# Fermi velocity and density of states near the Fermi level of crystals of two elements

Below are the calculated Fermi velocity and density of states near the Fermi level of 7 crystals of two elements. The calculations used rVV10 as implemented in Quantum ESPRESSO. Structural relaxation was carried out in advance with PBE, and the values were calculated for those structures. The mean atomic mass is not a result of the calculations, but follows directly from the chemical formula.

```
crystal  structure  mean atomic mass (u)  mean Fermi velocity (×10⁵ m/s)  DOS within 0.2 eV of the Fermi level (states/eV per atom)
NbN       wurtzite                 53.46                            3.15                                                      0.295
NbV           Cmmm                 71.92                            3.91                                                      1.644
Si3C           R3m                 24.07                            6.32                                                      0.176
In2Ag          R3m                112.50                            9.57                                                      0.427
HfN      rock salt                 96.25                           10.66                                                      0.313
SiGe     NiAs type                 50.36                           11.13                                                      0.372
SiGe         I-4m2                 50.36                           13.10                                                      0.379
```

Sorting the crystals by density of states near the Fermi level does not bring any clear order into their Fermi velocities.